# Films with (100) faces that contain germanium: mean nearest-neighbour distance and surface energy

Calculation setup: r2SCAN, code VASP. The table gives mean nearest-neighbour distance and surface energy for 11 films with (100) faces that contain germanium.

| crystal | crystal structure | film | mean nearest-neighbour distance (Å) | surface energy (J/m²) |
|---|---|---|---|---|
| NaAlGe(100) | P4/nmm | 10.4 Å | 2.7357 | 0.663 |
| ZrTiSi2Ge2(100) | C2 | 6.6 Å | 2.5922 | 1.582 |
| SrPd2Ge2(100) | I4/mmm | 4.4 Å | 2.5810 | 0.961 |
| W2MoSi4Ge2(100) | Fmm2 | 9.2 Å | 2.5311 | 2.150 |
| TiNbSi2Ge2(100) | C2 | 4.3 Å | 2.5150 | 1.451 |
| PtIrGe2(100) | Pmn2_1 | 3.7 Å | 2.4662 | 1.128 |
| Pt2SiGe(100) | Pmma | 9.8 Å | 2.4446 | 0.628 |
| NiRuSiGe(100) | P2_1 | 9.4 Å | 2.3877 | 1.633 |
| Li2GePbS4(100) | I-42m | 13.0 Å | 2.3682 | 0.454 |
| GeO2(100) | Pbcn | 6.5 Å | 1.8230 | 1.808 |
| SiGeO4(100) | Cmmm | 9.1 Å | 1.7660 | 1.483 |

Of all entries, W2MoSi4Ge2(100) has the highest surface energy, at 2.150 J/m². Li2GePbS4(100) has the lowest, at 0.454 J/m². There is no discernible trend of surface energy with mean nearest-neighbour distance among these entries. The mean nearest-neighbour distance of NiRuSiGe(100) (2.3877 Å) is close to that of Li2GePbS4(100) (2.3682 Å). Their surface energy values, 1.633 J/m² and 0.454 J/m², are not.